**Calculated maximum atomic spin moment, formation energy and mean nearest-neighbour distance of crystals of three elements**

Calculations with vdW-DF-cx in VASP 6.6.1 give the maximum atomic spin moment, formation energy and mean nearest-neighbour distance of the 12 crystals of three elements listed below.

```
crystal    structure  max. spin moment of an atom (μB)  formation energy (eV/atom)  mean nearest-neighbour distance (Å)
LiCrTe2        P-3m1                              3.02                       -0.48                               2.7801
BaMn2Sn2      I4/mmm                              3.50                       -0.17                               2.8680
Fe2Ni3Pt3      P-4m2                              3.02                       -0.15                               2.5757
CrAgTe2        P-3m1                              3.13                       -0.04                               2.8121
Fe2Co3Ni3      P-4m2                              2.67                       -0.04                               2.4518
CrCuTe2        P-3m1                              3.08                       -0.03                               2.7574
CrAuTe2        P-3m1                              3.12                        0.03                               2.8081
MnFe2Co         Pmmm                              2.42                        0.05                               2.4195
BaMn2Pb2      I4/mmm                              3.62                        0.06                               2.9250
MnFe2Ni         Pmmm                              2.77                        0.10                               2.4326
Fe2Ni3Au3      P-4m2                              2.98                        0.11                               2.6068
BaMn2In2      I4/mmm                              3.71                        0.18                               2.9093
```

As a rule, though not without exceptions, a larger maximum atomic spin moment goes with a larger mean nearest-neighbour distance in this table. Compare Fe2Ni3Pt3 with Fe2Ni3Au3: a larger maximum atomic spin moment for Fe2Ni3Pt3 (3.02 μB against 2.98 μB) comes with a smaller mean nearest-neighbour distance (2.5757 Å against 2.6068 Å). For the maximum atomic spin moment, the mean is 3.61 μB over the 3 crystals that contain barium and 2.91 μB over all others. In the series CrCuTe2 3.08 μB, CrAgTe2 3.13 μB, CrAuTe2 3.12 μB, only one element changes, moving down its group, yet the maximum atomic spin moment goes up at some steps and down at others.